# Crystals of space group I-4m2, densities of states near the Fermi level

Below are densities of states near the Fermi level for 8 crystals of space group I-4m2. The values were computed with r2SCAN+rVV10, using VASP. Structures: relaxed with PBE prior to these calculations. Mean atomic mass is fixed by the formula and is not a calculated quantity.

```
crystal    DOS within 0.2 eV of the Fermi level (states/eV per atom)  mean atomic mass (u)
W4BTe                                                           0.97                   146
W4BSe                                                           0.75                   138
W4BS                                                            0.59                   130
W4BO                                                            0.41                   127
LaPdRuSn2                                                       0.64                   117
BaCuRuAs2                                                       0.69                    90
Ge2Sn3C                                                         0.13                    86
CoSbO4                                                          0.20                    41
```

W4BTe has the highest density of states near the Fermi level in the table (0.97 states/eV per atom), Ge2Sn3C the lowest (0.13 states/eV per atom). Crystals with a higher density of states near the Fermi level mostly have a higher mean atomic mass as well.

One exception: BaCuRuAs2, with density of states near the Fermi level 0.69 states/eV per atom, has a mean atomic mass of 90 u, while W4BS, with density of states near the Fermi level 0.59 states/eV per atom, has 130 u. So BaCuRuAs2 has the higher density of states near the Fermi level but its mean atomic mass is lower. The series W4BO 0.41 states/eV per atom, W4BS 0.59 states/eV per atom, W4BSe 0.75 states/eV per atom, W4BTe 0.97 states/eV per atom replaces one element by the next below it in its group. The density of states near the Fermi level rises at each step. The mean density of states near the Fermi level is 0.68 states/eV per atom among the 4 crystals that contain boron and 0.41 states/eV per atom among the others.